### Calculated values of shear modulus, volume per atom and transverse speed of sound for a set of crystals of space group Cm that contain carbon

Each row below is one of 11 crystals of space group Cm that contain carbon, with its shear modulus, volume per atom and transverse speed of sound as calculated by tblite using GFN1-xTB.

```
crystal     shear modulus (GPa)  volume per atom (Å³)  transverse speed of sound (km/s)
Si3PbC4                     106                12.543                              4.34
HfTi5C3N3                   120                 9.809                              4.14
Si3Ge3SnC                    41                20.309                              3.02
Si5Ge5PbC                    39                21.938                              2.92
Si4SnC5                     122                11.598                              5.41
HfSi4C5                      87                12.172                              4.26
TaSi4C5                      85                11.801                              4.15
Ge3C                         40                18.267                              2.77
Si4PbC5                     117                12.200                              4.76
Si5Ge4PbC2                   45                19.609                              3.09
Si4GeC5                     132                11.462                              6.09
```

The volume per atom mostly runs against the shear modulus: when the shear modulus is higher, the volume per atom is usually smaller. An example that goes the other way: the shear modulus of Si3PbC4 (106 GPa) is higher than that of TaSi4C5 (85 GPa), and still Si3PbC4 has a larger volume per atom, 12.543 Å³ compared with 11.801 Å³.

Grouping the rows helps here: the crystals that contain germanium, 5 in all, have a mean volume per atom of 18.317 Å³, and the others have a mean of 11.687 Å³. At the upper end of the volume per atom range is Si5Ge5PbC, with 21.938 Å³. At the lower end is HfTi5C3N3, with 9.809 Å³.